Below you'll find 8 crystals of space group Cm with their band gap, mean nearest-neighbour distance and density. These are calculated values. The method was HSE06, run in the unnamed plane-wave code.

```
crystal        band gap (eV)  mean nearest-neighbour distance (Å)  density (g/cm³)
SiGe6Sn4C               0.00                                2.309            5.502
B4AsP3                  1.67                                1.966            3.635
MgZn3Se4                2.56                                2.480            4.644
ZnAlCuSe3               1.74                                2.400            4.858
Mg2Cd3Te3Se2            1.90                                2.687            4.859
ZnGaCuSe3               1.17                                2.413            5.349
Zn3In3AsP2Te3           1.15                                2.499            5.287
ZnInCuSe3               0.96                                2.467            5.470
```

MgZn3Se4 has the largest band gap in the table, at 2.56 eV. SiGe6Sn4C has the smallest, at 0.00 eV. Crystals with a larger band gap mostly have a lower density. It is a tendency, not a strict rule. Against this, Mg2Cd3Te3Se2 has a larger band gap than B4AsP3 (1.90 eV against 1.67 eV). Its density, 4.859 g/cm³, is higher than that of B4AsP3, 3.635 g/cm³. The series ZnAlCuSe3 1.74 eV, ZnGaCuSe3 1.17 eV, ZnInCuSe3 0.96 eV changes only one element, down the periodic table. The band gap falls throughout.